**A table of maximum atomic spin moment and work function for films that contain germanium**

Using PBEsol in the unnamed plane-wave code, we calculated the maximum atomic spin moment and work function of 10 films that contain germanium, and the results are listed below.

```
crystal,crystal structure,film,max. spin moment of an atom (μB),work function (eV)
ThMn2Ge2(100),I4/mmm,6.0 Å,2.6,3.99
YMn2GeC(100),Cmcm,3.7 Å,1.5,4.00
TiCoGe(10-10),P-62m,15.8 Å,0.9,4.04
TiVGe4(110),F222,8.5 Å,1.2,4.10
Al9Co8Ru2Ge(101),–,"11 Å, Ge at the surface",1.4,4.37
FeGe(001),P2_13,6.9 Å,1.9,4.50
CoRuSiGe(100),P2_1,4.6 Å,0.5,4.58
HfFe6Ge6(10-11),P6/mmm,11.3 Å,1.9,4.64
Fe6GeSn(0001),–,"8 Å, Ge at the surface",2.4,4.66
Fe3Ge2(11-20),P-6m2,3.9 Å,2.0,4.69
```

For these crystals, work function and maximum atomic spin moment do not follow each other in any clear way. On average, the maximum atomic spin moment is 0.9 μB for the 3 crystals that contain cobalt, and 1.9 μB for the others.